For 12 crystals of four elements I calculated the minimum direct gap, effective electron mass and density with r2SCAN, using VASP. The results are in the table below.

| crystal | structure | minimum direct gap (eV) | electron mass (mₑ) | density (g/cm³) |
|---|---|---|---|---|
| LuYSi2O7 | C2/m | 5.34 | 0.5 | 5.088 |
| LaLuSi2O7 | C2 | 5.28 | 0.6 | 5.404 |
| BaSrZr2O6 | I-42m | 4.05 | 0.7 | 5.799 |
| Li2AlGaSe4 | I-4 | 3.15 | 0.3 | 3.814 |
| Mg2SiSnO6 | Cm | 2.95 | 0.5 | 4.178 |
| Cs2SnPbF6 | P4/mmm | 2.23 | 0.4 | 5.351 |
| LiTa2AgO6 | Cmmm | 1.93 | 0.4 | 8.033 |
| ScGa2In3N6 | C2 | 1.72 | 0.2 | 7.401 |
| SiGeSn4O8 | P3m1 | 1.68 | 1.1 | 5.157 |
| SrAlSnH | P3m1 | 1.49 | 0.3 | 4.341 |
| SrAl2SnO6 | I-42m | 1.44 | 0.4 | 5.730 |
| MgZnGe2O6 | Cm | 1.08 | 0.3 | 5.109 |

The highest density in the table belongs to LiTa2AgO6 (8.033 g/cm³), the lowest to Li2AlGaSe4 (3.814 g/cm³). In this set, minimum direct gap and density do not seem to be related in any clear way. Mean density: 4.628 g/cm³ for the 3 crystals that contain aluminium, 5.724 g/cm³ for all others.